For 11 crystals of three elements, the table gives minimum direct gaps. The values come from mBJ calculations run in VASP. The structures used here had earlier been relaxed with HSE06. Only the mean atomic mass is not calculated. It is fixed by the formula.

```
crystal	structure	minimum direct gap (eV)	mean atomic mass (u)
W3MoO12	I4mm	1.319	52
ZrZnO3	I4/mcm	2.889	41
NbTlO4	P2/c	3.411	60
NbInO4	P2/c	4.412	45
Si2Bi2O7	Fd-3m	4.514	53
ZnSiN2	Pna2_1	4.779	30
K2MoO4	spinel	5.411	34
Sc2Ge2O7	C2/m	5.880	32
MgCN2	R-3m	6.186	16
GeCO4	I-4	7.961	25
MgSiO3	R-3	8.312	20
```

Crystals with a higher mean atomic mass mostly have a smaller minimum direct gap. Compare Si2Bi2O7 with ZrZnO3. Si2Bi2O7 has the higher mean atomic mass, 53 u against 41 u, and still its minimum direct gap of 4.514 eV is larger than the 2.889 eV of ZrZnO3. Minimum direct gap ranges from 1.319 eV for W3MoO12 up to 8.312 eV for MgSiO3. W3MoO12 and Si2Bi2O7 match closely in mean atomic mass (52 u, 53 u) and still differ clearly in minimum direct gap (1.319 eV, 4.514 eV).